The table lists the substitution energy, distance to the site's neighbours and change in volume per atom of 11 point defects in crystals that contain aluminium, calculated with PBEsol in VASP 6.6.1.

```
crystal    crystal structure                                                              defect  substitution energy (eV)  mean distance to neighbours (Å)  change in volume (%)
Al6CoNi                P-6m2                                          Pt-doped, cell of 32 atoms                    -0.817                             2.66                  1.50
ZrAlNi                 P-62m                                          Sc-doped, cell of 27 atoms                    -0.030                             2.86                 -0.11
TaNbAl6                 Cmmm                                          Cu-doped, cell of 32 atoms                     0.500                             2.77                 -0.47
V3Al                   Pm-3n                                          Cd-doped, cell of 32 atoms                     1.480                             2.75                  1.02
ScAl               CsCl type                                          Ta-doped, cell of 32 atoms                     1.488                             2.84                 -1.05
AlBN2                   P3m1  Zn-doped, −1% biaxial strain in the (0001) plane, cell of 36 atoms                     2.853                             1.97                  1.38
Al5GaN6                 P3m1                                           C-doped, cell of 48 atoms                     4.004                             1.95                  0.51
AlPO4                 C222_1                                          Pb-doped, cell of 24 atoms                     6.465                             2.21                  6.23
Al2NiCu                 P2/m                                          Si-doped, cell of 32 atoms                     0.055                             2.59                 -0.69
Al4RhIr               P4/mmm                                          Ni-doped, cell of 24 atoms                     0.891                             2.55                 -0.96
Sc6AlInC2             P4/mmm                                           W-doped, cell of 30 atoms                     1.646                             2.11                 -2.04
```

The distance to the site's neighbours and the substitution energy tend to move in opposite directions across the table. A counterexample is Ta-doped ScAl, whose distance to the site's neighbours of 2.84 Å is larger than the 2.59 Å of Si-doped Al2NiCu, while its substitution energy, 1.488 eV, is higher than the 0.055 eV found for Si-doped Al2NiCu. In the table, the largest distance to the site's neighbours belongs to Sc-doped ZrAlNi (2.86 Å) and the smallest distance to the site's neighbours to C-doped Al5GaN6 (1.95 Å).

The defects carry no charge, and their energies assume exchange of atoms with the pure elements.